Calculated density of states near the Fermi level and Fermi velocity for crystals that contain nitrogen

For 13 crystals that contain nitrogen, the density of states near the Fermi level and Fermi velocity were calculated with LDA in PySCF 2.15.1. The results are given below. Geometries come from a prior relaxation with PBEsol. The mean atomic mass is computed from the formula and is not an output of the calculations.

| crystal | DOS within 0.2 eV of the Fermi level (states/eV per atom) | mean Fermi velocity (×10⁵ m/s) | mean atomic mass (u) |
|---|---|---|---|
| PrN (rock salt) | 3.1 | 0.498 | 77 |
| TmN (rock salt) | 2.2 | 1.078 | 91 |
| CeN (rock salt) | 1.0 | 2.644 | 77 |
| NbVN2 (P4/mmm) | 0.7 | 4.863 | 43 |
| NbN (zinc blende) | 0.7 | 3.960 | 53 |
| Ba2N (R-3m) | 0.7 | 2.862 | 96 |
| NbMoN2 (P4/mmm) | 0.6 | 5.422 | 54 |
| TaN (zinc blende) | 0.6 | 3.986 | 97 |
| ZrTaN2 (P-3m1) | 0.4 | 5.173 | 75 |
| HfTaN2 (P-3m1) | 0.4 | 5.434 | 97 |
| HfN (rock salt) | 0.3 | 11.490 | 96 |
| GaN (WC type) | 0.3 | 5.022 | 42 |
| NbN (NiAs type) | 0.2 | 4.751 | 53 |

At 3.1 states/eV per atom, the density of states near the Fermi level of PrN is the highest in the set. The density of states near the Fermi level of NbN (NiAs type), 0.2 states/eV per atom, is the lowest. Crystals with a higher density of states near the Fermi level tend to have a lower Fermi velocity, though not without exception. The tendency does not hold for NbMoN2 and NbN (NiAs type). Although NbMoN2 has a higher density of states near the Fermi level (0.6 states/eV per atom against 0.2 states/eV per atom), its Fermi velocity is higher (5.422 ×10⁵ m/s against 4.751 ×10⁵ m/s). The tendency also fails for NbVN2 relative to TaN. The density of states near the Fermi level of NbVN2 is higher (0.7 states/eV per atom compared with 0.6 states/eV per atom), whereas its Fermi velocity is higher, with 4.863 ×10⁵ m/s compared with 3.986 ×10⁵ m/s.